For this exercise we take 18 point defects in crystals that contain silicon and tabulate their outward shift of the neighbours and maximum shift of a host atom, values that were calculated with PET-MAD-S 1.6 using UPET.

```
crystal      crystal structure                                                       defect  mean outward shift of neighbours (Å)  max. shift of a host atom (Å)
Si3Ge2Sn3C4                 Cm                   Sn vacancy (next to 4 C), cell of 35 atoms                                 0.385                           0.40
Si11Sn                      Cm                  Si vacancy (site 3 of 11), cell of 23 atoms                                 0.210                           0.89
Si5Ge                       Pm                 Si vacancy (site 10 of 10), cell of 23 atoms                                 0.184                           0.81
SnGeSiC                   P3m1                          Sn-on-Si antisite, cell of 36 atoms                                 0.176                           0.22
Pd2Si                    P-62m            Pd-on-Si antisite (site 1 of 2), cell of 27 atoms                                 0.157                           0.75
BeSiN2                   I-42d                          Be-on-Si antisite, cell of 32 atoms                                 0.022                           0.04
PdPtIr2Si4                  Pm                          Pt-on-Pd antisite, cell of 32 atoms                                 0.006                           0.03
TaW3Si8                   C2/m                   Si vacancy (site 2 of 4), cell of 35 atoms                                -0.009                           0.11
HfTiMo2Si4                C2/m                          Mo-on-Ti antisite, cell of 32 atoms                                -0.027                           0.13
Si3Ge                     Cmcm                          Si-on-Ge antisite, cell of 32 atoms                                -0.037                           0.04
SiGe2Pb                   P3m1  Si-on-Ge antisite (next to 3 Ge and 1 Pb), cell of 32 atoms                                -0.048                           0.06
ZrTi3Si3Ge                  Pm                          Ti-on-Zr antisite, cell of 32 atoms                                -0.049                           0.07
LaIrSi3                   I4mm                                 La vacancy, cell of 24 atoms                                -0.054                           0.10
Si3Ge3N8                  R-3m                          Si-on-Ge antisite, cell of 28 atoms                                -0.059                           0.06
Co2NiSi6                I4/mmm                                 Ni vacancy, cell of 35 atoms                                -0.076                           0.08
HfSi2                     Cmcm                                 Hf vacancy, cell of 29 atoms                                -0.112                           0.20
Si3Ge7                     R3m                   Ge vacancy (site 3 of 7), cell of 29 atoms                                -0.275                           0.51
SiGe                      Pmma                                 Si vacancy, cell of 31 atoms                                -0.318                           0.40
```

Of all the crystals in the table, the Sn vacancy in Si3Ge2Sn3C4 has the largest outward shift of the neighbours, 0.385 Å, and the Si vacancy in SiGe the smallest, -0.318 Å. In this set of crystals, knowing the outward shift of the neighbours tells us little about the maximum shift of a host atom.